# Gap between filled and empty levels, maximum shift of a host atom and outward shift of the neighbours of point defects in crystals that contain cadmium

The table below lists the gap between filled and empty levels, maximum shift of a host atom and outward shift of the neighbours of 10 point defects in crystals that contain cadmium, all calculated with PBEsol in the unnamed code.

```
crystal      crystal structure                                                                        defect  gap between filled and empty levels (eV)  max. shift of a host atom (Å)  mean outward shift of neighbours (Å)
Be4CdSe2S3                 R3m                              Be-on-S antisite (site 1 of 3), cell of 40 atoms                                     0.000                          0.193                                   0.0
SrZnCdAs2                 P3m1                   Zn-on-As antisite (next to 3 Cd and 1 Zn), cell of 45 atoms                                     0.000                          0.069                                  −0.1
Cd2AsP3                     C2                                                  Cd vacancy, cell of 23 atoms                                     0.000                          0.098                                   0.0
Ga2CdO4                 spinel                                                  Ga vacancy, cell of 27 atoms                                     0.000                          0.279                                   0.2
Cd5HgS6                   P3m1                                    Cd vacancy (site 4 of 5), cell of 35 atoms                                     0.000                          0.222                                  −0.1
Na2SrCdSb2              Pmc2_1                                           Cd-on-Sr antisite, cell of 24 atoms                                     0.156                          0.288                                   0.0
Cd2TeSe                   C222  Cd-on-Te antisite, −3.6% biaxial strain in the (110) plane, cell of 32 atoms                                     0.575                          0.839                                  −0.2
ZnCd6Se3S4                 R3m                                    Se vacancy (site 3 of 3), cell of 41 atoms                                     0.756                          0.538                                  −0.5
Zn2Cd3Se2S3                R3m                                    S vacancy (next to 4 Cd), cell of 29 atoms                                     0.848                          0.596                                  −0.4
ZnCd2TeSe2                  Cm                          Se vacancy (next to 2 Cd and 2 Zn), cell of 35 atoms                                     1.037                          0.795                                   0.0
```

There is a tendency here: where the maximum shift of a host atom is larger, the gap between filled and empty levels is mostly larger as well. The tendency does not always hold. For the Cd-on-Te antisite in Cd2TeSe the maximum shift of a host atom is 0.839 Å, for the S vacancy in Zn2Cd3Se2S3 it is 0.596 Å. The gap between filled and empty levels of the Cd-on-Te antisite in Cd2TeSe is 0.575 eV, which is smaller than the 0.848 eV of the S vacancy in Zn2Cd3Se2S3. The 5 crystals that contain selenium have a mean gap between filled and empty levels of 0.643 eV, the others one of 0.031 eV.